Defect formation energy, outward shift of the neighbours, maximum gap near the Fermi level and maximum shift of a host atom of point defects in crystals that contain tin

This table contains calculated values of defect formation energy, outward shift of the neighbours, maximum gap near the Fermi level and maximum shift of a host atom for 15 point defects in crystals that contain tin. All calculations were done in the unnamed code using PBE+D3(BJ).

| crystal | crystal structure | defect | defect formation energy (eV) | mean outward shift of neighbours (Å) | max. gap near the Fermi level (eV) | max. shift of a host atom (Å) |
|---|---|---|---|---|---|---|
| TiSn2Se3S3 | P3m1 | S-on-Sn antisite (site 1 of 2), cell of 36 atoms | 2.148 | -0.08 | 0.2 | 0.09 |
| ZnSn3O4 | Pmm2 | O vacancy (next to 4 Sn), cell of 31 atoms | 3.980 | -0.06 | 0.3 | 0.09 |
| HfSnSe2S2 | P3m1 | S vacancy (next to 3 Sn), cell of 23 atoms | 1.760 | 0.02 | 0.4 | 0.67 |
| MgSnO2 | Pm | Mg vacancy (site 1 of 3), cell of 23 atoms | 4.712 | 0.30 | 0.9 | 1.03 |
| SnPbO3 | Cmcm | Sn vacancy, cell of 29 atoms | 7.596 | 0.28 | 1.6 | 1.23 |
| Sn2SeS3 | P-3m1 | Se-on-Sn antisite (next to 4 S and 2 Se), cell of 36 atoms | 1.909 | -0.04 | 1.0 | 0.05 |
| Zr2Sn2Se5S3 | Cm | S-on-Se antisite (site 1 of 5), cell of 24 atoms | -0.287 | -0.02 | 0.4 | 0.03 |
| PtSnSe2S2 | Pm | Pt vacancy, cell of 23 atoms | 3.054 | 0.11 | 0.4 | 0.72 |
| HfSn2SeS5 | P3m1 | S-on-Se antisite, cell of 36 atoms | -0.364 | -0.02 | 0.8 | 0.03 |
| SiSnS4 | P-4m2 | Si-on-S antisite (next to 2 Si), cell of 24 atoms | 2.695 | -0.03 | 0.3 | 0.05 |
| GeSn2Se5S | Cm | Se-on-Ge antisite, cell of 36 atoms | 0.823 | 0.08 | 0.3 | 0.10 |
| TiSnS4 | P-3m1 | Ti vacancy, cell of 23 atoms | 5.371 | 0.05 | 1.0 | 0.79 |
| SnS2 | P6_3mc | S vacancy (site 1 of 2), cell of 23 atoms | 1.869 | 0.01 | 0.5 | 0.67 |
| HfSn2Se2S4 | P3m1 | Se vacancy (next to 3 Sn), cell of 35 atoms | 1.395 | -0.01 | 0.3 | 0.65 |
| SnSeS | P-3m1 | Se-on-S antisite, cell of 24 atoms | 0.225 | 0.02 | 0.7 | 0.03 |

The outward shift of the neighbours ranges from -0.08 Å for the S-on-Sn antisite in TiSn2Se3S3 to 0.30 Å for the Mg vacancy in MgSnO2. The maximum shift of a host atom and the outward shift of the neighbours tend to increase together: crystals with a larger maximum shift of a host atom mostly have a larger outward shift of the neighbours. One exception is the S-on-Sn antisite in TiSn2Se3S3. Its maximum shift of a host atom is larger than that of the S-on-Se antisite in Zr2Sn2Se5S3 (0.09 Å against 0.03 Å), but its outward shift of the neighbours, -0.08 Å, is smaller than that of the S-on-Se antisite in Zr2Sn2Se5S3, -0.02 Å. The 12 crystals that contain sulfur have a mean outward shift of the neighbours of 0.01 Å. For the others, the mean is 0.17 Å.

The energies listed are for neutral defects, where atoms are exchanged with the pure elements.